### Electron affinity and band gap for films with (010) faces: calculated values

The table below gives the electron affinity and band gap of 16 films with (010) faces, as calculated with PBE0@PBE in GPAW. The crystal structures had been relaxed with r2SCAN before these calculations were made.

| crystal | crystal structure | film | electron affinity (eV) | band gap (eV) |
|---|---|---|---|---|
| AlIn2AsP2(010) | Cm | 6.2 Å | 4.1 | 1.95 |
| AlGaIn4N6(010) | Cm | 5.1 Å | 4.0 | 1.98 |
| HgP4(010) | P2_1/c | 15.6 Å | 3.9 | 1.75 |
| Ge6TeSe5(010) | Cm | 17.8 Å | 3.8 | 1.58 |
| AlGaIn2P4(010) | Cm | 10.1 Å | 3.7 | 2.43 |
| Al2SiGeO7(010) | Cm | 3.9 Å | 3.7 | 3.76 |
| BiSI(010) | Pnma | 4.2 Å | 3.5 | 3.74 |
| Al2Se3(010) | Cc | 10.0 Å | 3.5 | 3.46 |
| Al2GaInN4(010) | Cm | 6.5 Å | 3.3 | 3.42 |
| Al4As3P(010) | Cm | 9.9 Å | 3.3 | 3.02 |
| Cd2HgTe2S(010) | Imm2 | 4.5 Å | 3.2 | 2.89 |
| Al2GaInSbAs3(010) | Cm | 4.2 Å | 3.0 | 3.00 |
| Ta2O5(010) | Cmmm | 6.5 Å | 2.8 | 4.45 |
| Sr3P4(010) | Fdd2 | 4.3 Å | 1.2 | 2.72 |
| Y2O3(010) | Pccn | 18.2 Å | 1.2 | 4.28 |
| KClO3(010) | P2_1/m | 11.2 Å | 0.6 | 7.62 |

The band gap ranges from 1.58 eV for Ge6TeSe5(010) to 7.62 eV for KClO3(010). Where the band gap is larger, the electron affinity is mostly smaller. This does not hold for Al2SiGeO7(010) and Sr3P4(010). The band gap of Al2SiGeO7(010) is larger (3.76 eV against 2.72 eV), but its electron affinity is larger, at 3.7 eV against 1.2 eV. The 4 crystals that contain oxygen have a mean band gap of 5.03 eV, and the others one of 2.66 eV.